Here we look at 6 crystals that contain molybdenum. For each one, PBE calculations in the unnamed plane-wave code gave the bulk modulus, density, degree of spin polarisation near the Fermi level and mean nearest-neighbour distance shown in the table.

| crystal | bulk modulus (GPa) | density (g/cm³) | degree of spin polarisation (%) | mean nearest-neighbour distance (Å) |
|---|---|---|---|---|
| Cs2MoCl6 (Fm-3m) | 8.5 | 3.2 | 100.0 | 2.702 |
| Ba2MoPbO6 (P4/mmm) | 83.8 | 7.1 | 58.7 | 2.228 |
| TiCo2Mo (Heusler) | 197.3 | 8.1 | 43.1 | 2.598 |
| Ba2MoGeO6 (P4/mmm) | 111.1 | 6.7 | 24.2 | 2.175 |
| Hf2TiMo (Heusler) | 130.9 | 10.9 | 22.6 | 2.920 |
| K2IrMoO6 (P4/mmm) | 172.4 | 6.3 | 9.2 | 2.109 |

- The degree of spin polarisation near the Fermi level ranges from 9.2 % for K2IrMoO6 up to 100.0 % for Cs2MoCl6.
- There is a clear tendency in the table. Crystals whose degree of spin polarisation near the Fermi level is higher usually have a bulk modulus that is lower.
- Not every pair follows this. For TiCo2Mo and Hf2TiMo the degree of spin polarisation near the Fermi level is 43.1 % and 22.6 %, and the bulk modulus is 197.3 GPa and 130.9 GPa, so TiCo2Mo has the higher degree of spin polarisation near the Fermi level but the higher bulk modulus.